Calculated maximum atomic spin moment and maximum gap near the Fermi level are given for 9 point defects in crystals that contain aluminium. The calculations were done with PBEsol in VASP.

| crystal | crystal structure | defect | max. spin moment of an atom (μB) | max. gap near the Fermi level (eV) |
|---|---|---|---|---|
| Al2B3N5 | C2 | N vacancy (site 2 of 3), cell of 29 atoms | 0.171 | 2.134 |
| AlBO3 | R-3c | Zn-doped, cell of 40 atoms | 0.171 | 5.242 |
| Al3Ga2InP6 | Cm | Ga vacancy (site 1 of 2), cell of 23 atoms | 0.197 | 0.911 |
| CaTaAlO5 | C2/c | Hg-doped, cell of 32 atoms | 0.200 | 2.860 |
| AlN | wurtzite | 2.78% C | 0.274 | 3.393 |
| LuAlO3 | R3c | Al vacancy, cell of 39 atoms | 0.358 | 5.165 |
| Al2GaN3 | Cmc2_1 | Al vacancy (site 1 of 2), cell of 47 atoms | 0.427 | 2.466 |
| ScAlGa2O6 | R3 | 16.7% N | 0.499 | 2.705 |
| ScAlN2 | Cm | Fe-doped, +1.5% biaxial strain in the (10-10) plane, cell of 36 atoms | 3.573 | 1.062 |

Of all entries, the maximum gap near the Fermi level of Zn-doped AlBO3 is largest (5.242 eV). That of the Ga vacancy in Al3Ga2InP6 is smallest (0.911 eV). A clear link between maximum atomic spin moment and maximum gap near the Fermi level is not seen here. Averaged over the 4 crystals that contain oxygen, the maximum gap near the Fermi level is 3.993 eV. Averaged over the others, it is 1.993 eV.